### Results for crystals that contain lead: effective hole mass, shear modulus and band gap

For 8 crystals that contain lead, the effective hole mass, shear modulus and band gap were calculated with PBE in Quantum ESPRESSO. The results follow.

| crystal | structure | hole mass (mₑ) | shear modulus (GPa) | band gap (eV) |
|---|---|---|---|---|
| CsPbBr3 | cubic perovskite | 0.18 | 7.98 | 1.79 |
| CsPbCl3 | cubic perovskite | 0.22 | 9.34 | 2.20 |
| Li4PbSe2I2 | P4/mmm | 0.95 | 11.30 | 0.87 |
| CaPbO2 | Pmma | 0.37 | 20.83 | 1.54 |
| CdPb3F8 | Pm-3m | 2.44 | 21.54 | 4.12 |
| Cd3PbF8 | Pm-3m | 2.38 | 21.72 | 2.73 |
| Pb3SeS2 | I4/mmm | 0.15 | 28.47 | 0.44 |
| NbAlPb2O6 | P4/mmm | 0.49 | 97.04 | 0.96 |

Within this set, the band gap does not follow the shear modulus in any recognizable way. The shear modulus ranges from 7.98 GPa for CsPbBr3 to 97.04 GPa for NbAlPb2O6.